I calculated minimum direct gaps for 20 crystals that contain oxygen with BLYP, using Quantum ESPRESSO. The results are collected in the table below. The crystal structures were relaxed beforehand with PBEsol. The mean atomic mass is given by the formula and was not part of the calculations.

```
crystal     structure  minimum direct gap (eV)  mean atomic mass (u)
GaIn3O6            R3                     1.57                    51
NaTaO3            R3c                     2.86                    50
HfSi2O6          C222                     5.24                    37
MgV2O6           C2/m                     2.72                    25
ZnSO4           F-43m                     4.50                    27
Ba2TaBiO6        C2/m                     2.61                    76
ZrGeO4         I4_1/a                     4.09                    38
Li2VCo3O8        R-3m                     0.33                    26
NbAsO5         P4/nmm                     3.45                    35
Ta2Pb3O8           C2                     3.23                    85
TiGeSn2O8         P-1                     2.27                    40
ScInO3           C2/m                     3.11                    42
ZnSnO3            R3c                     1.38                    46
La2O3           P-3m1                     4.08                    65
HfSnO4           R-3m                     2.91                    60
TiSiSn2O8         P-1                     2.10                    37
Ba2LaTaO6       Fm-3m                     3.68                    69
ZrTi2Pb3O9       Pmm2                     2.38                    64
Li2CdSiO4        C2/m                     2.88                    27
ScAlO3            R3c                     4.87                    24
```

The largest value of minimum direct gap in this set, 5.24 eV, is that of HfSi2O6. The smallest, 0.33 eV, is that of Li2VCo3O8. Comparing the minimum direct gap with the mean atomic mass, I find no consistent pattern. Among the entries, 4 crystals contain tin. Their mean minimum direct gap comes to 2.17 eV, while the remaining crystals give 3.23 eV. With minimum direct gaps of 2.91 eV and 2.88 eV, HfSnO4 and Li2CdSiO4 are nearly alike in this respect, but not in mean atomic mass, which is 60 u and 27 u.